## Table of density and volume per atom for crystals of space group Amm2 that contain antimony

Listed below are 6 crystals of space group Amm2 that contain antimony. For each, the density and volume per atom were obtained by calculation with PBE in the unnamed code.

\begin{tabular}{lrr}
\hline
crystal & density (g/cm³) & volume per atom (Å³) \\
\hline
In3TlBi3Sb & 8.707 & 30.930 \\
AlIn3Sb2P2 & 4.750 & 29.578 \\
VPb2SbO6 & 5.848 & 19.396 \\
VSn2SbO6 & 4.667 & 18.006 \\
VGe2SbO6 & 4.048 & 16.979 \\
NbSb2AsO10 & 4.264 & 15.894 \\
\hline
\end{tabular}

The highest density in the table belongs to In3TlBi3Sb, with 8.707 g/cm³, and the lowest to VGe2SbO6, with 4.048 g/cm³. The volume per atom and the density tend to rise together across the table. An exception is AlIn3Sb2P2 compared with VPb2SbO6. Although AlIn3Sb2P2 has the larger volume per atom, 29.578 Å³ against 19.396 Å³, its density of 4.750 g/cm³ is lower than the 5.848 g/cm³ of VPb2SbO6. Density is determined by the mean atomic mass and the volume per atom, as their quotient. In units of u and Å³, the quotient times 1.6605 is the density in g/cm³. The density increases throughout the series VGe2SbO6 4.048 g/cm³, VSn2SbO6 4.667 g/cm³, VPb2SbO6 5.848 g/cm³, whose members differ only by one element descending its group.